Computed maximum gap near the Fermi level and distance to the site's neighbours for a set of point defects in crystals that contain sulfur

The table below collects the calculated maximum gap near the Fermi level and distance to the site's neighbours of 10 point defects in crystals that contain sulfur, obtained with r2SCAN+D3(BJ) in the unnamed code.

<table>
<tr><th>crystal</th><th>crystal structure</th><th>defect</th><th>max. gap near the Fermi level (eV)</th><th>mean distance to neighbours (Å)</th></tr>
<tr><td>Zr3Se4S2</td><td>P-3m1</td><td>As-doped, cell of 36 atoms</td><td>0.33</td><td>2.66</td></tr>
<tr><td>GeS2</td><td>P4_2/nmc</td><td>Br-doped, cell of 24 atoms</td><td>1.04</td><td>2.57</td></tr>
<tr><td>WS2</td><td>P6_3/mmc</td><td>Se-doped, cell of 24 atoms</td><td>1.10</td><td>2.52</td></tr>
<tr><td>NbS3</td><td>P-1</td><td>W-doped, cell of 32 atoms</td><td>0.25</td><td>2.52</td></tr>
<tr><td>In8TeSe6S</td><td>Cm</td><td>6.25% Zn</td><td>0.59</td><td>2.52</td></tr>
<tr><td>Sb2AsS2</td><td>C2/m</td><td>Al-doped, cell of 30 atoms</td><td>0.32</td><td>2.51</td></tr>
<tr><td>SiS2</td><td>CdI2 type</td><td>5.56% Se</td><td>1.61</td><td>2.42</td></tr>
<tr><td>SnS2</td><td>CdI2 type</td><td>Pt-doped, cell of 27 atoms</td><td>1.87</td><td>2.40</td></tr>
<tr><td>GaS</td><td>R-3m</td><td>25% Al</td><td>1.78</td><td>2.35</td></tr>
<tr><td>BaLaAlS4</td><td>P2_1/m</td><td>Si-doped, cell of 28 atoms</td><td>2.12</td><td>2.12</td></tr>
</table>

Across the table, the maximum gap near the Fermi level is largest for Si-doped BaLaAlS4 (2.12 eV) and smallest for W-doped NbS3 (0.25 eV). A larger maximum gap near the Fermi level is, for the most part, accompanied by a smaller distance to the site's neighbours. An exception appears with Br-doped GeS2 and Al-doped Sb2AsS2. Although Br-doped GeS2 has the larger maximum gap near the Fermi level (1.04 eV against 0.32 eV), its distance to the site's neighbours of 2.57 Å is larger than the 2.51 Å of Al-doped Sb2AsS2. Another counterexample involves As-doped Zr3Se4S2 and W-doped NbS3. The maximum gap near the Fermi level of As-doped Zr3Se4S2 is larger, at 0.33 eV against 0.25 eV for W-doped NbS3, whereas its distance to the site's neighbours, 2.66 Å, is larger than that of W-doped NbS3, 2.52 Å.